Fermi velocities of crystals of two elements

Using VASP with r2SCAN+rVV10, I calculated the Fermi velocities of 9 crystals of two elements, as listed below. I used structures that had been relaxed beforehand with r2SCAN. The mean atomic mass was derived from the formula rather than from the runs.

<table>
<tr><th>crystal</th><th>structure</th><th>mean Fermi velocity (×10⁵ m/s)</th><th>mean atomic mass (u)</th></tr>
<tr><td>PtIr</td><td>Cmmm</td><td>5.8</td><td>193.65</td></tr>
<tr><td>CoAu3</td><td>Cu3Au type</td><td>7.7</td><td>162.46</td></tr>
<tr><td>AuPd</td><td>R-3m</td><td>5.2</td><td>151.69</td></tr>
<tr><td>IrMo</td><td>Pmma</td><td>5.9</td><td>144.09</td></tr>
<tr><td>WMo2</td><td>CdI2 type</td><td>8.0</td><td>125.25</td></tr>
<tr><td>PdTe</td><td>NiAs type</td><td>6.0</td><td>117.01</td></tr>
<tr><td>TaGe2</td><td>I4/mmm</td><td>8.5</td><td>108.74</td></tr>
<tr><td>GaRu3</td><td>I4/mmm</td><td>3.7</td><td>93.23</td></tr>
<tr><td>CoCu3</td><td>Cu3Au type</td><td>5.2</td><td>62.39</td></tr>
</table>

In this table the Fermi velocity and the mean atomic mass showed no clear relation.